Values of density of states near the Fermi level and work function obtained for films that contain carbon

For 14 films that contain carbon, the density of states near the Fermi level and work function were calculated with WC using GPAW, and the results are given in the following table. The structures used here had previously been relaxed with PBE.

| crystal | crystal structure | film | DOS within 0.2 eV of the Fermi level (states/eV per atom) | work function (eV) |
|---|---|---|---|---|
| Zr2SiC(010) | – | 8 Å, C at the surface | 0.4 | 3.0 |
| HfNbC2(010) | Pmmn | 4.6 Å | 0.4 | 3.5 |
| Zr2BC(10-10) | R-3m | 4.8 Å | 0.7 | 3.5 |
| TaC(001) | rock salt | 11.2 Å | 0.3 | 3.7 |
| HfC(110) | rock salt | 8.2 Å | 0.4 | 3.8 |
| TiC(110) | rock salt | 12.3 Å | 0.4 | 3.9 |
| ZrC(001) | rock salt | 14.1 Å | 0.2 | 4.1 |
| TaNbC2(11-20) | P-6m2 | 7.4 Å | 0.5 | 4.1 |
| HfTa2C3(001) | – | 10 Å, Ta at the surface | 0.4 | 4.4 |
| ZrTa2C3(10-10) | P-3m1 | 8.4 Å | 0.3 | 4.5 |
| SnGeSiC(11-20) | R3m | 9.4 Å | 0.3 | 4.5 |
| WSiC2(11-20) | R3m | 9.3 Å | 0.4 | 4.7 |
| Si2GeC(100) | Pmn2_1 | 5.2 Å | 0.5 | 4.8 |
| HfTaWC3(001) | – | 10 Å, W at the surface | 0.3 | 4.8 |

Within this table, the work function showed no consistent dependence on the density of states near the Fermi level.